This memo reports gap between filled and empty levels and maximum atomic spin moment for 6 selenium vacancies. All values come from PBE calculations in CP2K. The structures are relaxed with PBEsol first and then used as they are.

```
crystal	crystal structure	defect	gap between filled and empty levels (eV)	max. spin moment of an atom (μB)
KFeSe2	C2/c	Se vacancy, cell of 31 atoms	0.5	3.1
MnGeP2Se6	–	Se vacancy, sheet, cell of 29 atoms	0.4	4.6
MnBi2Se4	C2/m	Se vacancy (site 3 of 4), cell of 27 atoms	0.2	4.6
Sn3Pb5Se8	P2/m	Se vacancy (site 3 of 5), cell of 31 atoms	0.0	0.0
HfSeS	–	Se vacancy, sheet, cell of 35 atoms	0.0	0.0
K6MnSe4	P6_3mc	Se vacancy (7-fold site), cell of 43 atoms	0.0	4.8
```

Across the table, the gap between filled and empty levels and the maximum atomic spin moment vary without a clear connection.